## Calculated maximum atomic spin moment, mean nearest-neighbour distance and density of states near the Fermi level of crystals of space group P-3m1

For 10 crystals of space group P-3m1 we compute the maximum atomic spin moment, mean nearest-neighbour distance and density of states near the Fermi level with PBE, using VASP, and collect the results in the table below.

| crystal | max. spin moment of an atom (μB) | mean nearest-neighbour distance (Å) | DOS within 0.2 eV of the Fermi level (states/eV per atom) |
|---|---|---|---|
| BaCu2GeO4 | 0.136 | 1.939 | 0.652 |
| HfV2O6 | 1.122 | 2.042 | 0.565 |
| Ba2MnCrO6 | 2.253 | 2.117 | 0.460 |
| TiMoN2 | 0.383 | 2.150 | 0.295 |
| Nb2CrWN4 | 1.178 | 2.165 | 0.367 |
| Hf4Cr2CN | 2.443 | 2.413 | 0.617 |
| Ti3Ni2 | 0.693 | 2.531 | 1.235 |
| MnNiBi2 | 3.670 | 2.741 | 0.691 |
| Mn3ZnTe4 | 3.897 | 2.856 | 0.602 |
| Cs2MnCuI6 | 4.113 | 3.104 | 0.491 |

The maximum atomic spin moment spans a range from 0.136 μB for BaCu2GeO4 to 4.113 μB for Cs2MnCuI6. The maximum atomic spin moment and the mean nearest-neighbour distance largely move together: where the maximum atomic spin moment is larger, the mean nearest-neighbour distance is usually larger too.

One exception concerns Ba2MnCrO6 and Ti3Ni2: Ba2MnCrO6 has the larger maximum atomic spin moment, 2.253 μB compared with 0.693 μB, but its mean nearest-neighbour distance, 2.117 Å, is smaller than the 2.531 Å of Ti3Ni2. For the 4 crystals that contain manganese, the maximum atomic spin moment averages 3.483 μB. The remaining crystals average 0.993 μB.